# Table of minimum optical phonon frequencies for crystals that contain nitrogen

Below are minimum optical phonon frequencies of 11 crystals that contain nitrogen. We calculated them with UPET at the PET-OMAD-S level. Mean atomic masses were not calculated. They were taken from the formulas.

```json
[
  {"crystal": "Ga3P2N", "structure": "P3m1", "mean atomic mass (u)": 47.52, "min. optical phonon at Γ (cm⁻¹)": 67},
  {"crystal": "Lu2Sc2Ga2InN7", "structure": "Imm2", "mean atomic mass (u)": 56.58, "min. optical phonon at Γ (cm⁻¹)": -75},
  {"crystal": "Ga2In4As3N3", "structure": "P3m1", "mean atomic mass (u)": 72.13, "min. optical phonon at Γ (cm⁻¹)": 24},
  {"crystal": "TiTaN2", "structure": "I4_1/amd", "mean atomic mass (u)": 64.21, "min. optical phonon at Γ (cm⁻¹)": -114},
  {"crystal": "HfWN2", "structure": "C2/m", "mean atomic mass (u)": 97.59, "min. optical phonon at Γ (cm⁻¹)": 97},
  {"crystal": "InAlN2", "structure": "R3m", "mean atomic mass (u)": 42.45, "min. optical phonon at Γ (cm⁻¹)": 133},
  {"crystal": "YAlN2", "structure": "R-3m", "mean atomic mass (u)": 35.98, "min. optical phonon at Γ (cm⁻¹)": 160},
  {"crystal": "Hf2Nb3CN4", "structure": "Immm", "mean atomic mass (u)": 70.37, "min. optical phonon at Γ (cm⁻¹)": -41},
  {"crystal": "Si2N2O", "structure": "Cmc2_1", "mean atomic mass (u)": 20.04, "min. optical phonon at Γ (cm⁻¹)": 180},
  {"crystal": "B2AsN", "structure": "P-4m2", "mean atomic mass (u)": 27.64, "min. optical phonon at Γ (cm⁻¹)": 298},
  {"crystal": "Al3In3Sb2N4", "structure": "P3m1", "mean atomic mass (u)": 60.41, "min. optical phonon at Γ (cm⁻¹)": -31}
]
```

Of all entries, B2AsN has the highest minimum optical phonon frequency, 298 cm⁻¹. TiTaN2 has the lowest one, -114 cm⁻¹. The mean atomic mass and the minimum optical phonon frequency tend to move in opposite directions. HfWN2 breaks the pattern when set beside Lu2Sc2Ga2InN7. Its mean atomic mass is higher (97.59 u against 56.58 u). Its minimum optical phonon frequency, however, is higher (97 cm⁻¹ against -75 cm⁻¹). Negative values in the phonon table stand for imaginary frequencies. An imaginary frequency means the structure is not stable in this form. These results say nothing about whether each crystal can actually be made. Some are known only from calculations.